## Computed density of states near the Fermi level, work function and surface energy across films that contain molybdenum

The table below lists the calculated density of states near the Fermi level, work function and surface energy of 8 films that contain molybdenum. All values were obtained with PBEsol in GPAW.

\begin{tabular}{lrrrrr}
\hline
crystal & crystal structure & film & DOS within 0.2 eV of the Fermi level (states/eV per atom) & work function (eV) & surface energy (J/m²) \\
\hline
NbWMo2(010) & Cmmm & 4.5 Å & 0.9 & 4.57 & 3.0 \\
AlMoSi(0001) & P3\_212 & 6.6 Å & 0.8 & 4.21 & 2.3 \\
MoGe2(001) & Pnma & 12.8 Å & 0.4 & 4.02 & 2.4 \\
W2Mo(10-10) & CdI2 type & 7.7 Å & 0.9 & 4.48 & 3.8 \\
TiMoSi2(100) & Imm2 & 6.2 Å & 0.6 & 3.83 & 2.2 \\
MoAs(001) & Pnma & 12.8 Å & 0.8 & 4.67 & 2.1 \\
HfMoN2(11-20) & P-6m2 & 7.2 Å & 0.3 & 3.21 & 1.4 \\
AlMo3(010) & Immm & 4.4 Å & 1.1 & 4.81 & 2.6 \\
\hline
\end{tabular}

The surface energy ranges from 1.4 J/m² for HfMoN2(11-20) to 3.8 J/m² for W2Mo(10-10). There is a general tendency for the density of states near the Fermi level to be higher in crystals whose surface energy is higher. Against this trend, MoGe2(001) has a higher surface energy than MoAs(001) (2.4 J/m² versus 2.1 J/m²), and still the density of states near the Fermi level of MoGe2(001) is lower: 0.4 states/eV per atom against 0.8 states/eV per atom.